The elastic constant C13 and Young's modulus of 14 crystals that contain zinc are tabulated below. I obtained them from calculations with MACE-MPA-0, carried out in MACE.

\begin{tabular}{lrr}
\hline
crystal & C13 (GPa) & Young's modulus (GPa) \\
\hline
TiZnAg2O4 (P-3m1) & 68.2 & 101 \\
CaZnO2 (P-6m2) & 62.5 & 92 \\
V3Zn8Pt (P4/mmm) & 105.5 & 154 \\
ZnCu2SiO4 (P-3m1) & 109.1 & 128 \\
Zn2Cd2HgS5 (R3m) & 37.3 & 50 \\
ZnBeS2 (P-6m2) & 49.3 & 77 \\
BaLaZn2Ge2 (P-6m2) & 28.3 & 78 \\
Zn4SiSnO8 (I-4) & 95.6 & 92 \\
Zn4CdSeS4 (R3m) & 36.0 & 68 \\
MgZn2S3 (P3m1) & 38.9 & 68 \\
Mn2ZnNi3 (P4/mmm) & 135.8 & 153 \\
ZnAlNi6C2 (P4/mmm) & 110.5 & 180 \\
Zr6ZnSb2 (P-62m) & 74.1 & 128 \\
Zn3Te2Se (P3m1) & 26.6 & 55 \\
\hline
\end{tabular}

In general, a higher Young's modulus goes with a higher elastic constant C13 in this set, with some exceptions. One exception is BaLaZn2Ge2: its Young's modulus is higher than that of MgZn2S3 (78 GPa against 68 GPa), yet its elastic constant C13 is lower (28.3 GPa against 38.9 GPa).